# Surface energy and mean nearest-neighbour distance of films with (100) faces that contain silicon

Using GPAW 26.7.0 with PBE, the surface energy and mean nearest-neighbour distance were calculated for 11 films with (100) faces that contain silicon. The table shows the results.

```
crystal,crystal structure,film,surface energy (J/m²),mean nearest-neighbour distance (Å)
LaAu2Si2(100),I4/mmm,4.4 Å,1.0,2.6600
HfSiSe(100),P4/nmm,8.9 Å,1.7,2.6248
TiTaSi2(100),Cmmm,10.7 Å,2.0,2.5801
LaRuSi3(100),I4mm,4.3 Å,1.3,2.5430
YPt2Si2(100),P4/nmm,8.4 Å,1.3,2.5348
TiSi2(100),Fddd,3.6 Å,1.9,2.4645
TiSi(100),Pnma,6.5 Å,2.3,2.4507
W2MoSi6(100),C2/m,5.9 Å,2.4,2.4370
Si3GeC2(100),C2,15.2 Å,0.9,1.9831
Si3C(100),Fmm2,6.8 Å,1.2,1.8793
MgSiN2(100),Pna2_1,10.6 Å,1.8,1.7940
```

The mean nearest-neighbour distance ranges from 1.7940 Å for MgSiN2(100) to 2.6600 Å for LaAu2Si2(100). Comparing the mean nearest-neighbour distance with the surface energy does not reveal any clear pattern here.